Each of the 9 crystals of three elements below appears with its elastic constant C33 and formation energy, computed with SevenNet-l3i5 in SevenNet.

```
crystal             C33 (GPa)  formation energy (eV/atom)
In5As2P3 (R3m)            100                      -0.228
VGaC2 (P3m1)              126                       0.385
NiPdGe (P-62m)            185                      -0.428
MgSb2O6 (P4_2/mnm)        352                      -1.758
CdAuSn2 (P-6m2)            65                      -0.067
TaAl10W (P312)            190                      -0.189
Ca4ZrO6 (R-3c)            238                      -2.972
Al2Cu3Ag3 (R-3m)          110                      -0.050
Co5Si3Ge2 (P4/mmm)        204                      -0.327
```

On the whole, the formation energy runs against the elastic constant C33, with a higher elastic constant C33 usually accompanied by a lower formation energy. Compared with In5As2P3, VGaC2 has the higher elastic constant C33 (126 GPa against 100 GPa), but its formation energy, 0.385 eV/atom, is higher than the -0.228 eV/atom of In5As2P3.